For 12 crystals of space group P6/mmm, the volume per atom and density were calculated with PBE using the unnamed plane-wave code. The results are collected in the following table. The mean atomic mass listed in the table is not a result of the calculations but follows directly from the chemical formula.

| crystal | volume per atom (Å³) | density (g/cm³) | mean atomic mass (u) |
|---|---|---|---|
| ScAl3As4 | 24.7 | 3.6 | 53.20 |
| In5O | 44.8 | 3.6 | 98.35 |
| B3As | 10.2 | 4.4 | 26.84 |
| ZrO5 | 10.4 | 4.6 | 28.54 |
| Be3TeSe2 | 16.5 | 5.2 | 52.10 |
| Zr3H | 20.6 | 5.5 | 68.67 |
| TaPd2Ge3 | 27.5 | 6.2 | 101.95 |
| Zr2Mo | 19.7 | 7.8 | 92.80 |
| HfC | 17.9 | 8.9 | 95.25 |
| Y2Ir | 21.2 | 9.6 | 123.34 |
| TaPtGe4 | 17.1 | 10.8 | 111.09 |
| IrRu2 | 15.4 | 14.2 | 131.45 |

In general, the mean atomic mass is higher where the density is higher, with some exceptions. One departure from the trend concerns Be3TeSe2 and In5O. With a density of 5.2 g/cm³, Be3TeSe2 lies above In5O at 3.6 g/cm³, but its mean atomic mass, 52.10 u, is lower than that of In5O, 98.35 u. Although the atoms of In5O are heavier, it is the less dense of the two because they occupy more space, with a volume per atom of 44.8 Å³ against 16.5 Å³ for Be3TeSe2. The comparison of ZrO5 with ScAl3As4 gives a further counterexample. Here ZrO5 has the higher density (4.6 g/cm³ versus 3.6 g/cm³), and its mean atomic mass, at 28.54 u, is nevertheless lower than the value of 53.20 u for ScAl3As4. That ScAl3As4 is less dense than ZrO5 while having heavier atoms is explained by the space these atoms take up. The volume per atom is 24.7 Å³, compared with 10.4 Å³ for ZrO5. PBE usually gives volumes slightly larger than measured, and therefore densities that are slightly too low.